**Table of band gaps for crystals of space group P1 that contain hydrogen**

Unnamed-code calculations with PBE supplied the band gaps of the 6 crystals of space group P1 that contain hydrogen tabulated below. Only the formula is needed for the mean atomic mass, which is therefore not a result of the calculations.

| crystal | band gap (eV) | mean atomic mass (u) |
|---|---|---|
| PbHNO4 | 2.87 | 40.89 |
| HBr | 1.55 | 40.46 |
| RbH2 | 3.17 | 29.16 |
| MoH3 | 0.00 | 24.74 |
| TiH5 | 0.00 | 8.82 |
| Be2H3 | 0.00 | 4.21 |

A larger band gap goes, on the whole, with a higher mean atomic mass. Compared with PbHNO4, RbH2 has a larger band gap, 3.17 eV against 2.87 eV. Even so, its mean atomic mass of 29.16 u is lower than that of PbHNO4, 40.89 u.